For 10 crystals that contain nitrogen, the elastic constant C33 and bulk modulus were computed with PET-MAD-S 1.6, using UPET. The results are given in the table.

| crystal | structure | C33 (GPa) | bulk modulus (GPa) |
|---|---|---|---|
| HfVN2 | P-6m2 | 646.1 | 276.6 |
| ZrTi2Ta2N5 | R3m | 378.1 | 239.4 |
| Hf2Ti2C3N | R3m | 434.9 | 228.9 |
| Ge5SnN8 | R-3m | 484.8 | 218.3 |
| HfZnN2 | R-3m | 340.4 | 207.6 |
| Ga2CuGeN4 | P-6m2 | 265.7 | 193.7 |
| Al2Ga3BiN6 | P3m1 | 305.9 | 166.0 |
| ScCu2IN2 | P-6m2 | 185.0 | 112.5 |
| Al2Ga4As3N3 | P3m1 | 201.6 | 103.7 |
| Ca2AuN | R3m | 112.0 | 61.7 |

The elastic constant C33 and the bulk modulus tend to go together in this table: a higher elastic constant C33 usually comes with a higher bulk modulus. Compare Ge5SnN8 with ZrTi2Ta2N5. Although Ge5SnN8 has the higher elastic constant C33 (484.8 GPa versus 378.1 GPa), its bulk modulus of 218.3 GPa is lower than the 239.4 GPa of ZrTi2Ta2N5.